We worked through 11 single layers in VASP, computing the ionisation energy, band gap and electron affinity of each with RPBE, and the results went into the table below. The structures we used had already been relaxed with PBEsol, a different method from the one used here.

| crystal | ionisation energy (eV) | band gap (eV) | electron affinity (eV) |
|---|---|---|---|
| VS2 | 5.798 | 0.00 | 5.769 |
| NiRuCl6 | 6.178 | 0.43 | 5.751 |
| BiSbS3 | 5.792 | 0.84 | 4.947 |
| TiRuCl6 | 5.803 | 0.89 | 4.913 |
| ScSbTe3 | 5.056 | 0.40 | 4.661 |
| GaBiS3 | 5.973 | 1.45 | 4.525 |
| BiClO | 7.230 | 2.87 | 4.358 |
| BiSbTe3 | 5.027 | 0.89 | 4.136 |
| AlFeP2S6 | 4.328 | 0.31 | 4.014 |
| YBiCl2O2 | 6.843 | 3.92 | 2.925 |
| YClO | 7.164 | 5.23 | 1.936 |

Crystals whose band gap was larger usually had an ionisation energy that was higher as well, with some exceptions. BiSbTe3 and VS2 were among the cases that broke the trend. With 0.89 eV, BiSbTe3 had a band gap that was larger than the 0.00 eV of VS2, and still its ionisation energy of 5.027 eV was lower than the 5.798 eV of VS2. TiRuCl6 and NiRuCl6 broke the pattern too: TiRuCl6 had the larger band gap, 0.89 eV against 0.43 eV, yet its ionisation energy was lower, 5.803 eV against 6.178 eV. When we split the table, the 3 crystals that contain oxygen averaged an ionisation energy of 7.079 eV and the rest one of 5.494 eV.